The following elastic constant C44 and effective hole mass of 18 crystals that contain cadmium come from calculations I ran in the unnamed code with PBEsol.

| crystal | C44 (GPa) | hole mass (mₑ) |
|---|---|---|
| ZrCdO3 (R3c) | 69 | 2.28 |
| Zn3Cd2SeS4 (I-4m2) | 30 | 0.32 |
| BeCd4Se5 (I-4) | 28 | 0.22 |
| Be5CdTe6 (P31m) | 27 | 0.33 |
| Cd4HgS5 (I-4) | 26 | 0.21 |
| ZnCd3Se4 (P-43m) | 26 | 0.16 |
| Cd6SeS5 (P-4m2) | 25 | 0.26 |
| Zn5CdSe2S4 (P3m1) | 24 | 0.33 |
| Zn3CdSe2S2 (P3m1) | 22 | 0.29 |
| ZnCd4Te4Se (I-4m2) | 21 | 0.14 |
| Zn5CdTe5Se (P3m1) | 18 | 0.24 |
| ZnCd3SeS3 (R3m) | 17 | 0.27 |
| Zn2CdTe3 (P6_3mc) | 16 | 0.21 |
| CdS (wurtzite) | 15 | 0.32 |
| Mg4ZnCd3Te8 (R3m) | 12 | 0.26 |
| MgCd5Te4Se2 (P3m1) | 11 | 0.21 |
| Mg2ZnCdTe4 (P3m1) | 11 | 0.30 |
| MgCd3Te2Se2 (P3m1) | 11 | 0.24 |

In this set, knowing the effective hole mass of a crystal tells little about its elastic constant C44. The effective hole mass is largest for ZrCdO3 and smallest for ZnCd4Te4Se.